# Crystals of space group I4/mcm that contain fluorine: lattice parameter c, volume per atom and band gap

We consider 7 crystals of space group I4/mcm that contain fluorine. Their lattice parameter c, volume per atom and band gap were calculated with GPAW at the PBEsol level and are listed below.

| crystal | c (Å) | volume per atom (Å³) | band gap (eV) |
|---|---|---|---|
| Na3SeO4F | 10.967 | 12.9 | 3.53 |
| AgAuF4 | 10.781 | 14.6 | 0.64 |
| RbAgF3 | 8.655 | 16.4 | 0.00 |
| K3SeO4F | 11.437 | 16.7 | 4.06 |
| CsAgF3 | 8.686 | 17.3 | 0.00 |
| CsHF2 | 7.705 | 18.0 | 6.58 |
| Tl3SeO4F | 11.777 | 18.2 | 2.67 |

Of the crystals in the table, 3 contain silver. Their mean band gap is 0.21 eV, and that of the others 4.21 eV. Knowing the band gap of a crystal in this table does not allow a reliable estimate of its volume per atom.